## Calculated mean nearest-neighbour distance and surface energy of films with (11-20) faces

For 11 films with (11-20) faces, the table gives the mean nearest-neighbour distance and surface energy as calculated with PET-OMat-S in UPET.

| crystal | crystal structure | film | mean nearest-neighbour distance (Å) | surface energy (J/m²) |
|---|---|---|---|---|
| In2BSb2P(11-20) | P3m1 | 8.4 Å | 2.431 | 0.3 |
| KNaCl2(11-20) | R-3m | 8.5 Å | 2.821 | 0.2 |
| CoNiPd(11-20) | P3m1 | 7.8 Å | 2.436 | 1.8 |
| NbN(11-20) | WC type | 14.8 Å | 2.193 | 2.7 |
| FeNi(11-20) | WC type | 6.2 Å | 2.429 | 2.4 |
| MgAl(11-20) | R-3m | 9.2 Å | 2.877 | 0.7 |
| Sc2BiP(11-20) | P6_3/mmc | 3.8 Å | 2.656 | 0.8 |
| CoNi(11-20) | WC type | 7.3 Å | 2.390 | 2.5 |
| AlCuAg2(11-20) | P3m1 | 8.5 Å | 2.564 | 1.0 |
| Al2AsP(11-20) | R3m | 11.8 Å | 2.385 | 0.8 |
| Zr2AlC(11-20) | P6_3/mmc | 4.9 Å | 2.326 | 1.9 |

No crystal here exceeds NbN(11-20) in surface energy, and none falls below KNaCl2(11-20). The mean nearest-neighbour distance and the surface energy mostly move in opposite directions: crystals with a larger mean nearest-neighbour distance usually show a lower surface energy.

Compare CoNiPd(11-20) and Al2AsP(11-20): the first has the larger mean nearest-neighbour distance, 2.436 Å against 2.385 Å, but its surface energy is higher, 1.8 J/m² against 0.8 J/m². A nearly equal mean nearest-neighbour distance, 2.390 Å for CoNi(11-20) and 2.385 Å for Al2AsP(11-20), does not mean a similar surface energy. The values are 2.5 J/m² and 0.8 J/m². Taking the 3 crystals that contain nickel as a group, their mean surface energy is 2.2 J/m², against 1.1 J/m² for all others.